This table gives calculated values of density of states near the Fermi level and mean nearest-neighbour distance for 9 films with (110) faces that contain silicon. The calculations were done with PBE in the unnamed code.

| crystal | crystal structure | film | DOS within 0.2 eV of the Fermi level (states/eV per atom) | mean nearest-neighbour distance (Å) |
|---|---|---|---|---|
| CoNi2CuSi4(110) | – | 9 Å, Cu at the surface | 0.301 | 2.32 |
| Si2GeSn(110) | P4/mmm | 10.9 Å | 0.421 | 2.64 |
| Hf2NbSi6(110) | – | 11 Å, Nb at the surface | 0.452 | 2.52 |
| ZrSi2(110) | Fddd | 11.0 Å | 0.463 | 2.57 |
| HfTiSi4(110) | F222 | 4.3 Å | 0.494 | 2.47 |
| HfTiSi2Ge2(110) | F222 | 10.9 Å | 0.501 | 2.60 |
| Al3Ru5Si2(110) | – | 11 Å, Si at the surface | 0.760 | 2.54 |
| VSiGe(110) | F222 | 8.2 Å | 0.827 | 2.48 |
| Ti3Co2NiSi3(110) | Amm2 | 7.0 Å | 0.875 | 2.32 |

Of the crystals in the table, Ti3Co2NiSi3(110) has the highest density of states near the Fermi level, at 0.875 states/eV per atom, and CoNi2CuSi4(110) has the lowest, at 0.301 states/eV per atom. Knowing the mean nearest-neighbour distance of a crystal in this table tells us little about its density of states near the Fermi level.